Using the unnamed code with PBEsol, I calculated the defect formation energy and maximum shift of a host atom of 11 point defects in crystals that contain aluminium, as listed below.

| crystal | crystal structure | defect | defect formation energy (eV) | max. shift of a host atom (Å) |
|---|---|---|---|---|
| LiAlSi | P4/nmm | Si-on-Al antisite, cell of 24 atoms | 0.5 | 0.1 |
| AlGaBi2 | P3m1 | Al interstitial, cell of 37 atoms | 1.1 | 0.1 |
| AlCu3 | P2_1/m | Cu vacancy (next to 1 Al and 11 Cu), cell of 31 atoms | 1.2 | 0.1 |
| Al5Ni3 | C2/m | Al vacancy (next to 7 Al and 5 Ni), cell of 31 atoms | 1.3 | 0.9 |
| Al6Sb3As2P | Pm | As-on-Al antisite (site 4 of 6), cell of 48 atoms | 1.6 | 0.2 |
| Al3CoRu2 | Cmmm | Ru vacancy, cell of 23 atoms | 1.6 | 0.0 |
| Sc3Al2InN6 | P3m1 | N vacancy (site 4 of 6), cell of 47 atoms | 1.8 | 0.1 |
| GaAlP2 | I-42d | P-on-Ga antisite, cell of 32 atoms | 2.5 | 0.0 |
| Y2Al4FeGe2 | I4/mmm | Y vacancy, cell of 35 atoms | 3.8 | 0.1 |
| AlN | wurtzite | Al interstitial, cell of 49 atoms | 12.3 | 0.9 |
| Sc2AlInO6 | R3 | Al vacancy, cell of 39 atoms | 12.5 | 0.3 |

Across these crystals, knowing the defect formation energy told little about the maximum shift of a host atom. Similar defect formation energy did not mean similar maximum shift of a host atom here: the Al interstitial in AlN and the Al vacancy in Sc2AlInO6 had 12.3 eV and 12.5 eV, but 0.9 Å and 0.3 Å. Defect energies were computed for neutral defects, with atoms exchanged with the pure elements.